Ionisation energy, minimum direct gap and electron affinity of films with (100) faces that contain oxygen

This table gives calculated ionisation energy, minimum direct gap and electron affinity for 10 films with (100) faces that contain oxygen. The method is PBE+D3(BJ), and the calculations were done in VASP 6.6.1. The crystal structures were relaxed beforehand with PBE.

\begin{tabular}{lrrrrr}
\hline
crystal & crystal structure & film & ionisation energy (eV) & minimum direct gap (eV) & electron affinity (eV) \\
\hline
ZnSnO3(100) & C2/m & 19.0 Å & 6.067 & 0.61 & 5.53 \\
LaAgSO(100) & P4/nmm & 12.3 Å & 4.025 & 1.14 & 2.89 \\
CsNa2BO3(100) & Pmmn & 8.8 Å & 3.967 & 1.75 & 2.32 \\
SnSiO4(100) & P-42\_1m & 9.1 Å & 7.361 & 1.82 & 5.54 \\
SnO2(100) & rutile & 4.8 Å & 8.026 & 1.87 & 6.26 \\
GeSnO4(100) & P-42\_1m & 4.7 Å & 8.349 & 2.49 & 5.91 \\
SiGeO4(100) & P-42\_1m & 8.7 Å & 8.375 & 2.90 & 5.48 \\
LaAlO3(100) & I4/mcm & 8.1 Å & 6.077 & 3.78 & 2.40 \\
AlPO4(100) & I-4 & 10.2 Å & 8.382 & 3.80 & 4.58 \\
MgSiO3(100) & C2/m & 12.6 Å & 7.699 & 4.61 & 3.25 \\
\hline
\end{tabular}

The minimum direct gap ranges from 0.61 eV for ZnSnO3(100) to 4.61 eV for MgSiO3(100). There is a broad trend in the table. A larger minimum direct gap tends to go with a higher ionisation energy, though not in every case. Compare LaAlO3(100) with SnO2(100). With 3.78 eV against 1.87 eV, LaAlO3(100) has the larger minimum direct gap. Its ionisation energy, however, is lower, at 6.077 eV against 8.026 eV. LaAlO3(100) and AlPO4(100) have nearly the same minimum direct gap, 3.78 eV and 3.80 eV, but clearly different ionisation energies: 6.077 eV and 8.382 eV.